The table below listed the change in volume per atom and distance to the site's neighbours of 18 silicon-doped crystals that contain phosphorus, all calculated with MACE-MPA-0 in MACE.

| crystal | crystal structure | defect | change in volume (%) | mean distance to neighbours (Å) |
|---|---|---|---|---|
| Al5GaAs2P4 | P3m1 | Si-doped, cell of 48 atoms | -0.617 | 2.36 |
| TaNb2AsP2 | Cm | Si-doped, cell of 36 atoms | 0.490 | 2.58 |
| Al4Sb3P | Pmm2 | Si-doped, +2% biaxial strain in the (001) plane, cell of 32 atoms | 0.631 | 2.49 |
| Al2Ga4P3N3 | P3m1 | Si-doped, cell of 36 atoms | -0.506 | 1.78 |
| AlIn4As2P3 | R3m | Si-doped, cell of 30 atoms | 0.371 | 2.57 |
| Ga2In6As7P | Pm | Si-doped, cell of 32 atoms | -0.488 | 2.44 |
| Al2GaBP3N | Amm2 | Si-doped, cell of 32 atoms | 4.671 | 2.37 |
| In4SbAs2P | R3m | Si-doped, cell of 32 atoms | -1.950 | 2.56 |
| Nb2AsP | Imm2 | Si-doped, cell of 36 atoms | -0.140 | 2.59 |
| Al4Ga2As3P3 | P3m1 | Si-doped, cell of 48 atoms | -0.661 | 2.36 |
| BPO4 | I-4 | Si-doped, cell of 30 atoms | 1.641 | 1.63 |
| In4SbP3 | P-43m | Si-doped, cell of 32 atoms | -1.595 | 2.58 |
| NaSnP | Cmc2_1 | Si-doped, +1% biaxial strain in the (10-10) plane, cell of 24 atoms | 0.753 | 2.83 |
| Al2GaP3 | P3m1 | Si-doped, cell of 24 atoms | -1.044 | 2.30 |
| SnP | rock salt | Si-doped, cell of 32 atoms | 0.256 | 2.79 |
| InPS4 | C2 | Si-doped, +0.75% biaxial strain in the (100) plane, cell of 30 atoms | 0.401 | 2.13 |
| CeOs4P12 | Im-3 | Si-doped, cell of 34 atoms | 0.441 | 2.38 |
| Al2BP3 | P3m1 | Si-doped, cell of 24 atoms | -1.729 | 2.25 |

- Reading down the column, we found the largest change in volume per atom for Si-doped Al2GaBP3N (4.671 %) and the smallest change in volume per atom for Si-doped In4SbAs2P (-1.950 %).
- Knowing the distance to the site's neighbours of a crystal in this set did not tell us much about its change in volume per atom.
- We split the table into the 3 crystals that contain boron and the others. The mean change in volume per atom was 1.528 % for the first group and -0.244 % for the second.
- Nearly equal distances to the site's neighbours did not mean similar changes in volume per atom: Si-doped Al5GaAs2P4 and Si-doped Al2GaBP3N, at 2.36 Å and 2.37 Å, had changes in volume per atom of -0.617 % and 4.671 %.